# Table: bulk modulus, mean nearest-neighbour distance and shear modulus for crystals that contain gallium

The bulk modulus, mean nearest-neighbour distance and shear modulus of 12 crystals that contain gallium follow, all computed in SevenNet 0.13.0 with SevenNet-0+D3(BJ).

| crystal | structure | bulk modulus (GPa) | mean nearest-neighbour distance (Å) | shear modulus (GPa) |
|---|---|---|---|---|
| Ga3InSe4 | Cm | 30.7 | 2.4891 | 15 |
| AlGaSe3 | Cm | 56.7 | 2.4433 | 19 |
| Ga2SeS | P-6m2 | 27.1 | 2.4032 | 13 |
| GaInSeS2 | Cmc2_1 | 32.5 | 2.3677 | 16 |
| ZnGa2Se2S2 | Cmm2 | 47.9 | 2.3488 | 23 |
| Y2GaInO6 | P-6m2 | 155.9 | 2.0750 | 56 |
| ScGa2InO6 | Cm | 117.7 | 1.9416 | 35 |
| ScAl2GaN4 | P-42m | 183.0 | 1.9383 | 73 |
| GaInCu2O4 | P-3m1 | 140.2 | 1.9129 | 30 |
| ScGaCu2O4 | C2/m | 140.1 | 1.8936 | 41 |
| GaCuO2 | Pna2_1 | 100.8 | 1.8879 | 25 |
| Ga2O3 | C2/m | 158.8 | 1.8779 | 64 |

The largest mean nearest-neighbour distance belongs to Ga3InSe4 (2.4891 Å), the smallest to Ga2O3 (1.8779 Å). As a rule, where the shear modulus is higher, the mean nearest-neighbour distance is smaller. Not every pair follows the rule. The shear modulus of Y2GaInO6 is higher than that of GaCuO2, 56 GPa against 25 GPa, yet its mean nearest-neighbour distance, 2.0750 Å, is larger than that of GaCuO2, 1.8879 Å.

These calculations do not show whether all of these crystals can be made. Some exist only on paper.